## Crystals that contain aluminium compared by volume per atom, density and effective hole mass

The values of volume per atom, density and effective hole mass in this table are calculated, not measured. They come from PBE+D3 runs in CP2K 2026.2 for 8 crystals that contain aluminium.

| crystal | structure | volume per atom (Å³) | density (g/cm³) | hole mass (mₑ) |
|---|---|---|---|---|
| LuAlGaInO6 | Cm | 11.7 | 6.83 | 2.259 |
| AlGaIn2O6 | R3 | 11.2 | 6.27 | 1.969 |
| InAlN2 | R3m | 13.2 | 5.35 | 0.315 |
| Ga3AlN4 | Pm | 11.4 | 5.32 | 0.533 |
| Al6Sb5As | Cm | 28.7 | 4.08 | 0.187 |
| Al2SbAs | P-4m2 | 26.4 | 3.94 | 0.187 |
| Al4SbAs3 | P-43m | 24.8 | 3.80 | 0.203 |
| AlP | zinc blende | 20.6 | 2.34 | 0.350 |

The volume per atom tends to fall as the effective hole mass rises. Some crystals do not follow this. LuAlGaInO6 and AlGaIn2O6 do not fit the tendency. The effective hole mass is 2.259 mₑ for LuAlGaInO6 and 1.969 mₑ for AlGaIn2O6. The volume per atom is 11.7 Å³ for LuAlGaInO6 and 11.2 Å³ for AlGaIn2O6, so the volume per atom of LuAlGaInO6 is larger. Averaged over the 3 crystals that contain gallium, the effective hole mass is 1.587 mₑ. Averaged over all others, it is 0.248 mₑ.